The table below gives the maximum shift of a host atom and density of states near the Fermi level of 10 point defects in crystals that contain platinum, as calculated with r2SCAN in VASP 6.6.1.

```
crystal    crystal structure                               defect  max. shift of a host atom (Å)  DOS within 0.4 eV of the Fermi level (states/eV per atom)
Al3NiCuPt               P4mm  Al-on-Cu antisite, cell of 24 atoms                            0.2                                                      0.291
PtBiTe                 P2_13  Te-on-Pt antisite, cell of 24 atoms                            0.3                                                      0.391
Au3Pt             Cu3Au type         Au vacancy, cell of 31 atoms                            0.1                                                      0.446
HfPtSi2               Pmc2_1  Si-on-Pt antisite, cell of 32 atoms                            0.2                                                      0.447
CuPt2W                P4/mmm  Cu-on-Pt antisite, cell of 32 atoms                            0.1                                                      0.448
LaPt5                 P6/mmm     B interstitial, cell of 37 atoms                            0.9                                                      0.619
Pt2Mo                   Immm  Pt-on-Mo antisite, cell of 27 atoms                            0.1                                                      0.653
CdPt3             Cu3Au type         Pt vacancy, cell of 31 atoms                            0.2                                                      0.782
PtIrMo6                 Pm-3  Ir-on-Pt antisite, cell of 32 atoms                            0.0                                                      1.050
PtRu                 WC type     N interstitial, cell of 37 atoms                            0.4                                                      1.233
```

Within this table, the density of states near the Fermi level gives no clear indication of the maximum shift of a host atom.